**Crystals that contain phosphorus, computed minimum direct gaps**

For 8 crystals that contain phosphorus, the minimum direct gaps were calculated in Elk with WC. The results are tabulated here. The structures used here were first relaxed with r2SCAN. Mean atomic mass is taken from the formula, not from the calculations.

| crystal | structure | minimum direct gap (eV) | mean atomic mass (u) |
|---|---|---|---|
| InP | wurtzite | 0.51 | 72.9 |
| AlIn3P4 | P-43m | 1.09 | 61.9 |
| ZrTiCo2P2 | P-4m2 | 1.48 | 53.2 |
| Al2InAsP2 | Imm2 | 1.13 | 50.9 |
| AlInP2 | P3m1 | 1.47 | 50.9 |
| B3AsP2 | Imm2 | 1.74 | 28.2 |
| BP | wurtzite | 2.72 | 20.9 |
| Li3P | P6_3/mmc | 2.09 | 12.9 |

The largest minimum direct gap belongs to BP, at 2.72 eV. The smallest minimum direct gap belongs to InP, at 0.51 eV. A higher mean atomic mass mostly goes with a smaller minimum direct gap in this table. ZrTiCo2P2 has a higher mean atomic mass than Al2InAsP2 (53.2 u against 50.9 u). Its minimum direct gap is nevertheless larger: 1.48 eV against 1.13 eV.